### Calculated formation energy, mean nearest-neighbour distance, density and density of states near the Fermi level for crystals that contain tungsten

The formation energy, mean nearest-neighbour distance, density and density of states near the Fermi level given here for 7 crystals that contain tungsten are results of PBEsol calculations carried out with VASP.

```
crystal,structure,formation energy (eV/atom),mean nearest-neighbour distance (Å),density (g/cm³),DOS within 0.2 eV of the Fermi level (states/eV per atom)
NbWAsC,Pmma,-0.0862,2.25,10.803,0.544
HfTaWN3,Imm2,-1.0323,2.16,15.200,0.372
TiTa2WSi4,Pmm2,-0.3458,2.59,9.696,0.426
TiW2,CdI2 type,-0.0844,2.71,14.738,1.045
Pt2WMo,Pmm2,-0.3219,2.73,18.578,0.700
W3Si5Ge,Cm,-0.3656,2.60,10.350,0.103
V2RuW,Heusler,-0.2022,2.61,11.783,0.550
```

Among the crystals listed, the density of states near the Fermi level is highest for TiW2 at 1.045 states/eV per atom and lowest for W3Si5Ge at 0.103 states/eV per atom. The density of states near the Fermi level mostly increases along with the formation energy. This does not hold for NbWAsC and Pt2WMo. The formation energy of NbWAsC is higher, -0.0862 eV/atom against -0.3219 eV/atom, while its density of states near the Fermi level is lower, 0.544 states/eV per atom against 0.700 states/eV per atom.